## Record of volume per atom, density and formation energy for crystals that contain zinc

This entry records the volume per atom, density and formation energy of 11 crystals that contain zinc. The values came from r2SCAN calculations run in the unnamed code.

```
crystal              volume per atom (Å³)  density (g/cm³)  formation energy (eV/atom)
Zn5Hg2Te6S (R3m)                    29.11             6.22                      -0.457
CaZn5Te6 (P-31m)                    25.22             6.21                      -0.446
Zn2AlAgSe4 (I-42m)                  23.66             5.10                      -0.784
Ba2ZnCdSe2O2 (Pm)                   23.58             5.66                      -1.789
Y2ZnPt (P4/mmm)                     21.88             8.31                      -0.866
Zn3CdSeS3 (Amm2)                    21.73             4.62                      -0.878
Mg2Zn2SiGeS8 (C2/m)                 19.21             3.31                      -0.817
TiZnPt2 (Heusler)                   14.96            13.97                      -0.820
ZnGaIn3CdO8 (R3m)                   12.70             6.72                      -1.748
Mg2ZnCuO4 (Pm)                      12.21             4.10                      -1.910
Zn3GeO4 (P4/mmm)                    10.69             6.46                      -1.195
```

The table showed a tendency for the volume per atom to be larger in crystals whose formation energy was higher. One case ran the other way: TiZnPt2, with the higher formation energy (-0.820 eV/atom against -1.789 eV/atom for Ba2ZnCdSe2O2), had a volume per atom of 14.96 Å³, smaller than the 23.58 Å³ of Ba2ZnCdSe2O2. Of the crystals in the table, CaZn5Te6 had the highest formation energy (-0.446 eV/atom) and Mg2ZnCuO4 the lowest formation energy (-1.910 eV/atom). Mean formation energy: -1.660 eV/atom for the 4 crystals that contain oxygen, -0.724 eV/atom for the others.